Mean nearest-neighbour distance and band gap for a set of crystals of space group R3m that contain sulfur

We calculate the mean nearest-neighbour distance and band gap of 6 crystals of space group R3m that contain sulfur. We use HSE06 and run the calculations in the unnamed code. The table below shows the results. The column of mean atomic mass needs no calculation. The formula determines it.

```
crystal	mean nearest-neighbour distance (Å)	band gap (eV)	mean atomic mass (u)
AgCSN	1.550	3.381	41.49
ZnS	2.349	3.325	48.72
ZnAlPS	2.328	3.023	38.85
Zn2Cd2SeS3	2.446	2.175	66.34
ZnGaAsS	2.383	1.835	60.52
GaCdAsS	2.424	1.346	72.28
```

As a rule, a larger band gap comes with a smaller mean nearest-neighbour distance. The rule is a tendency, not a law. An exception is ZnS against ZnAlPS. Its band gap is larger (3.325 eV against 3.023 eV), yet its mean nearest-neighbour distance is larger (2.349 Å against 2.328 Å). GaCdAsS shows the smallest band gap, 1.346 eV. AgCSN shows the largest, 3.381 eV. AgCSN and ZnS match closely in band gap, at 3.381 eV and 3.325 eV. In mean nearest-neighbour distance they differ clearly, with 1.550 Å and 2.349 Å.